The table collects calculated mean nearest-neighbour distance and surface energy for 10 films with (11-20) faces. The method was PET-OMAD-S, and the program UPET 0.3.1.

| crystal | crystal structure | film | mean nearest-neighbour distance (Å) | surface energy (J/m²) |
|---|---|---|---|---|
| Al4SbAsP2(11-20) | R3m | 4.0 Å | 2.36 | 0.656 |
| ScB2(11-20) | P6/mmm | 7.8 Å | 1.96 | 3.126 |
| TiTa2NbC4(11-20) | R3m | 6.3 Å | 2.08 | 3.598 |
| Al2GaN3(11-20) | P-3m1 | 4.4 Å | 1.99 | 2.974 |
| ZrSiC2(11-20) | P3m1 | 8.3 Å | 1.98 | 1.168 |
| LiCoO2(11-20) | P6_3mc | 4.3 Å | 1.81 | 2.177 |
| Ti2InC(11-20) | P6_3/mmc | 6.2 Å | 2.25 | 2.332 |
| MgHg2SeS2(11-20) | P3m1 | 6.3 Å | 2.47 | 0.344 |
| ZnCdTe2(11-20) | P3m1 | 6.7 Å | 2.64 | 0.245 |
| MgZnS2(11-20) | R3m | 7.8 Å | 2.30 | 0.527 |

Looking down the column for surface energy, we find the highest value for TiTa2NbC4(11-20) (3.598 J/m²) and the lowest for ZnCdTe2(11-20) (0.245 J/m²). Crystals with a larger mean nearest-neighbour distance mostly have a lower surface energy. An exception is TiTa2NbC4(11-20): its mean nearest-neighbour distance is larger than that of LiCoO2(11-20) (2.08 Å against 1.81 Å), yet its surface energy is higher (3.598 J/m² against 2.177 J/m²). Ti2InC(11-20) and ZrSiC2(11-20) also run against the tendency. Although the mean nearest-neighbour distance of Ti2InC(11-20) is larger (2.25 Å, compared with 1.98 Å for ZrSiC2(11-20)), its surface energy is higher, at 2.332 J/m² as opposed to 1.168 J/m². Compare Al2GaN3(11-20) and ZrSiC2(11-20). Their mean nearest-neighbour distance is almost equal, at 1.99 Å and 1.98 Å, whereas the surface energy is 2.974 J/m² for the one and 1.168 J/m² for the other.